We calculate the electron affinity and band gap of 11 films that contain sulfur with HSEsol, using VASP 6.6.1, and collect the results in the table below. The crystal structures were relaxed with PBEsol before these calculations.

```
crystal           crystal structure                    film  electron affinity (eV)  band gap (eV)
Ba2SO(11-20)                   R-3m                   4.1 Å                    1.34          3.138
Mg2Si2SO5(100)                    –  12 Å, S at the surface                    2.98          3.682
Pb2SeS(100)                  Pmn2_1                   4.3 Å                    3.05          2.249
Pb2TeS(11-20)                  R-3m                   4.4 Å                    3.16          2.109
Zn3SeS2(11-20)                  R3m                   7.7 Å                    3.19          3.537
ScInSeS(11-20)                    –  7 Å, Se at the surface                    3.41          1.693
ScCuS2(11-20)                  P3m1                   5.6 Å                    3.69          1.938
Ge2SeS(010)                      Cm                   9.6 Å                    4.03          0.947
Cd2HgSeS2(11-20)               P3m1                   6.3 Å                    4.03          2.226
Ge3TeSeS(010)                    Cm                   9.9 Å                    4.13          0.910
SnSO(001)                     P2_13                  11.5 Å                    5.06          1.951
```

As the electron affinity rises, the band gap tends to fall. Cd2HgSeS2(11-20) and ScInSeS(11-20) go against the tendency. The electron affinity of Cd2HgSeS2(11-20) is larger (4.03 eV, compared with 3.41 eV), and still its band gap is larger: 2.226 eV compared with 1.693 eV.

Of all entries, SnSO(001) shows the largest electron affinity (5.06 eV) and Ba2SO(11-20) the smallest (1.34 eV). Compare Pb2TeS(11-20) with Zn3SeS2(11-20). Their electron affinities almost match, at 3.16 eV and 3.19 eV, while their band gaps differ clearly, at 2.109 eV and 3.537 eV.